Results for films that contain gallium: ionisation energy, electron affinity and band gap

Here you will find 16 films that contain gallium together with their ionisation energy, electron affinity and band gap. Every value comes from a PBE calculation run in SIESTA. We started from structures that had been relaxed with PBEsol.

```
crystal	crystal structure	film	ionisation energy (eV)	electron affinity (eV)	band gap (eV)
Al2GaIn2P5(11-20)	R3m	6.0 Å	5.36	4.79	0.6
AlGaInAs3(11-20)	P3m1	6.2 Å	5.03	4.65	0.4
GaInN2(010)	Pmc2_1	17.5 Å	4.92	4.34	0.6
AlGa2P3(100)	Imm2	7.7 Å	5.40	4.13	1.3
Al5Ga2In3N10(11-20)	–	8 Å, Ga at the surface	5.49	4.10	1.4
GaAlAs2(11-20)	R3m	16.0 Å	5.04	4.06	1.0
Al2Ga4SbAsP4(11-20)	–	8 Å, As at the surface	5.02	4.02	1.0
Al2Ga3As2P3(100)	Imm2	7.8 Å	5.16	4.02	1.1
Sc3Ga2N5(001)	C2/m	19.7 Å	5.09	4.00	1.1
GaN(110)	zinc blende	6.4 Å	5.67	3.93	1.7
AlGaIn3As5(11-20)	R3m	8.4 Å	4.93	3.74	1.2
GaSb(11-20)	wurtzite	12.9 Å	4.47	3.67	0.8
AlGa4Sb5(11-20)	R3m	4.3 Å	4.71	3.56	1.2
Al4GaSb4P(11-20)	R3m	4.3 Å	5.02	3.48	1.5
GaIn4P5(100)	Imm2	4.1 Å	5.27	3.45	1.8
Sc2GaN3(10-10)	P-3m1	5.4 Å	5.06	3.02	2.0
```

The largest electron affinity in this set belongs to Al2GaIn2P5(11-20) (4.79 eV). The smallest belongs to Sc2GaN3(10-10) (3.02 eV). The electron affinity mostly runs against the band gap: when the band gap is larger, the electron affinity is usually smaller. An example that goes the other way: the band gap of AlGa2P3(100) (1.3 eV) is larger than that of GaSb(11-20) (0.8 eV), and still AlGa2P3(100) has a larger electron affinity, 4.13 eV compared with 3.67 eV.